## Table of lattice parameter a and band gap for crystals of space group P3m1 that contain selenium

Calculated lattice parameter a and band gap of 17 crystals of space group P3m1 that contain selenium. Method optB86b-vdW, program VASP 6.6.1.

\begin{tabular}{lrr}
\hline
crystal & a (Å) & band gap (eV) \\
\hline
TaWTeSe3 & 3.425 & 0.0 \\
ZrTiSe2S2 & 3.589 & 0.0 \\
HfTiSe2S2 & 3.572 & 0.0 \\
Pt3TeSe5 & 3.836 & 0.0 \\
Sn3TeSe5 & 3.886 & 0.0 \\
Pd3TeSe5 & 3.830 & 0.0 \\
Cd2HgSeS2 & 4.234 & 0.0 \\
Sn2Se3S & 3.803 & 0.0 \\
GeSeS & 3.532 & 0.0 \\
ZrSeS & 3.711 & 0.2 \\
Ga4Te2SeS & 3.912 & 0.2 \\
PtSeS & 3.647 & 0.3 \\
MgCd5Te3Se3 & 4.466 & 0.3 \\
ZnPbSe2 & 4.086 & 0.5 \\
MgPb5Te3Se3 & 4.353 & 0.7 \\
W2Te3Se & 3.474 & 0.7 \\
W2TeSe3 & 3.357 & 0.8 \\
\hline
\end{tabular}

Between band gap and lattice parameter a there is no clear trend in these data. 3 crystals contain tungsten. Their mean lattice parameter a is 3.419 Å, that of the others 3.890 Å.